This entry covers 10 crystals that contain platinum. Their net spin moment per atom, mean nearest-neighbour distance and density were calculated with r2SCAN, using the unnamed code. The mean atomic mass is given for reference. It follows from the formula alone.

| crystal | net moment per atom (μB) | mean nearest-neighbour distance (Å) | mean atomic mass (u) | density (g/cm³) |
|---|---|---|---|---|
| CoNiPt4 (P4/mmm) | 0.8 | 2.6129 | 150 | 17.8 |
| Co2NiPt5 (I4/mmm) | 0.9 | 2.6957 | 144 | 17.1 |
| FeNiPt2 (P4/mmm) | 1.3 | 2.6514 | 126 | 15.5 |
| Cr2Pd3Pt3 (Fmmm) | 0.7 | 2.7482 | 126 | 14.2 |
| Fe2CoPt2 (I4mm) | 1.8 | 2.5539 | 112 | 14.0 |
| Fe2Co3Pt3 (Fmmm) | 1.7 | 2.6244 | 109 | 13.8 |
| Fe2PtPb (F-43m) | 1.5 | 2.7485 | 128 | 13.4 |
| Co6PtRh4Ir (P1) | 1.4 | 2.5289 | 96 | 12.5 |
| Fe5Ni2Pd2Pt (P4mm) | 1.8 | 2.5837 | 80 | 10.4 |
| Fe5Co4Pt (P4/mmm) | 2.3 | 2.4776 | 71 | 9.9 |

Of all entries, Fe2PtPb shows the largest mean nearest-neighbour distance (2.7485 Å). The smallest mean nearest-neighbour distance belongs to Fe5Co4Pt (2.4776 Å). The mean nearest-neighbour distance and the mean atomic mass tend to rise together. Some crystals do not follow this. Cr2Pd3Pt3 and CoNiPt4 do not fit the tendency. The mean nearest-neighbour distance is 2.7482 Å for Cr2Pd3Pt3 and 2.6129 Å for CoNiPt4. The mean atomic mass is 126 u for Cr2Pd3Pt3 and 150 u for CoNiPt4, so the mean atomic mass of Cr2Pd3Pt3 is lower.